### Crystals of two elements: formation energy and density of states near the Fermi level

All formation energy and density of states near the Fermi level values in the following table come from r2SCAN calculations in the unnamed code. The table covers 13 crystals of two elements.

```
crystal   structure  formation energy (eV/atom)  DOS within 0.2 eV of the Fermi level (states/eV per atom)
Ni3Pd    Cu3Au type                       0.036                                                        1.3
Fe3Re      P6_3/mmc                       0.393                                                        0.8
Th3Ge2       P4/mbm                      -0.758                                                        0.8
WGe           P2_13                       0.164                                                        0.6
Ta3In        P4/mmm                       0.004                                                        0.5
ThP2         P4/nmm                      -1.177                                                        0.4
In2Au        P4/mmm                      -0.175                                                        0.3
LiCu2     CdI2 type                       0.016                                                        0.3
Pt2Si        I4/mmm                      -0.769                                                        0.2
MgZn7         P-6m2                       0.003                                                        0.2
AlCu3         P-6m2                      -0.059                                                        0.2
InP3           R-3m                      -0.146                                                        0.1
SiC       rock salt                       0.468                                                        0.1
```

The highest formation energy in the table belongs to SiC (0.468 eV/atom), the lowest to ThP2 (-1.177 eV/atom). I find no clear connection between density of states near the Fermi level and formation energy among these crystals.